The gap between filled and empty levels and maximum atomic spin moment of 8 point defects in crystals that contain nitrogen were calculated with rSCAN, using VASP, and are given in the table. Geometries come from an earlier relaxation with r2SCAN.

\begin{tabular}{lrrrr}
\hline
crystal & crystal structure & defect & gap between filled and empty levels (eV) & max. spin moment of an atom (μB) \\
\hline
Mg2SiGeN4 & Pc & 12.5\% S & 0.0 & 0.1 \\
CaLiN & Pnma & Ca-on-Li antisite, cell of 24 atoms & 0.0 & 0.1 \\
BN & zinc blende & Pb-doped, cell of 54 atoms & 0.1 & 0.1 \\
Ge3N4 & P31c & Ge vacancy (site 2 of 2), cell of 27 atoms & 0.4 & 0.7 \\
HfSi2Ge2SnN8 & P1 & Si vacancy (site 2 of 2), cell of 27 atoms & 0.6 & 0.6 \\
Ge2SiN4 & I-42d & Si vacancy, cell of 27 atoms & 0.7 & 0.6 \\
Al6P5N & P31m & N interstitial, cell of 37 atoms & 0.9 & 0.3 \\
ZnH8Br2N4 & C2/m & N-on-Br antisite, cell of 30 atoms & 2.0 & 1.2 \\
\hline
\end{tabular}

Gap between filled and empty levels tends to be larger where maximum atomic spin moment is larger. One exception: the maximum atomic spin moment of the Ge vacancy in Ge3N4 is larger than that of the N interstitial in Al6P5N, 0.7 μB against 0.3 μB, yet its gap between filled and empty levels, 0.4 eV, is smaller than 0.9 eV.